Using GPAW 26.7.0, the density, lattice parameter a and formation energy of 9 crystals of space group P-62m that contain silicon were calculated with LDA. The results are tabulated below. The mean atomic mass was obtained from the formula, not from the calculations. Some of these crystals exist only on paper, and whether all of them can be made is not shown by calculations of this kind.

| crystal | density (g/cm³) | a (Å) | formation energy (eV/atom) | mean atomic mass (u) |
|---|---|---|---|---|
| Ti3Co3Si2Ge | 6.615 | 5.93 | -0.814 | 49.91 |
| Mn3Pd3SiGe2 | 8.881 | 6.46 | -0.247 | 73.05 |
| Mo6Si2Ge | 9.084 | 6.93 | -0.198 | 78.28 |
| Ta6Si2Ge | 14.076 | 7.02 | -0.371 | 134.94 |
| Ti3Ir3Si2Ge | 10.973 | 6.23 | -0.890 | 94.34 |
| Ti6Si2Ge | 5.087 | 6.80 | -0.708 | 46.22 |
| W6Si2Ge | 15.739 | 7.03 | 0.039 | 136.87 |
| MnPdSi | 7.965 | 6.30 | -0.345 | 63.15 |
| Ti3Pd3Si2Ge | 7.556 | 6.36 | -0.838 | 65.74 |

In general, the lattice parameter a is larger where the formation energy is higher. Not all crystals follow this pattern. For Mn3Pd3SiGe2, the formation energy is -0.247 eV/atom and thus higher than the -0.371 eV/atom of Ta6Si2Ge, while the lattice parameter a of Mn3Pd3SiGe2 (6.46 Å) is smaller than that of Ta6Si2Ge (7.02 Å).